Here are the calculated density of states near the Fermi level and mean nearest-neighbour distance of 9 crystals of space group C2/m. Method: LDA, run in CP2K 2026.2.

| crystal | DOS within 0.2 eV of the Fermi level (states/eV per atom) | mean nearest-neighbour distance (Å) |
|---|---|---|
| CoGe | 0.53 | 2.3431 |
| InSb | 0.51 | 3.1700 |
| CuTe2C2N2 | 0.13 | 1.5068 |
| InAs | 0.51 | 2.9609 |
| Ni3Sn4 | 0.40 | 2.5416 |
| Al6Ga | 0.38 | 2.7976 |
| V2SeS | 0.97 | 2.3397 |
| MoAs2 | 0.34 | 2.5170 |
| Bi4SbIO4 | 0.09 | 2.4945 |

Knowing the density of states near the Fermi level of a crystal here does not tell much about its mean nearest-neighbour distance.